The table below lists the surface energy and work function of 10 films with (11-20) faces, all calculated with PBEsol in the unnamed plane-wave code.

| crystal | crystal structure | film | surface energy (J/m²) | work function (eV) |
|---|---|---|---|---|
| SiC(11-20) | R-3m | 10.8 Å | 2.62 | 4.87 |
| TiCrC2(11-20) | R-3m | 8.8 Å | 3.07 | 4.47 |
| AgPtBi2(11-20) | P-3m1 | 8.9 Å | 0.77 | 4.39 |
| CrTe(11-20) | NiAs type | 6.1 Å | 0.72 | 4.34 |
| VGe2(11-20) | P6_222 | 8.7 Å | 1.52 | 4.28 |
| ScTaC2(11-20) | R-3m | 9.5 Å | 3.39 | 3.68 |
| Ti2CN(11-20) | R-3m | 7.5 Å | 3.46 | 3.68 |
| ZrCrCN(11-20) | P3m1 | 4.5 Å | 1.96 | 3.44 |
| BaSi2(11-20) | P6/mmm | 4.1 Å | 0.69 | 3.29 |
| ZrTiNbN3(11-20) | P3m1 | 7.7 Å | 2.74 | 3.21 |

The surface energy spans from 0.69 J/m² for BaSi2(11-20) to 3.46 J/m² for Ti2CN(11-20). Knowing the work function of a crystal here tells us little about its surface energy. The 5 crystals that contain carbon have a mean surface energy of 2.90 J/m², the others one of 1.29 J/m².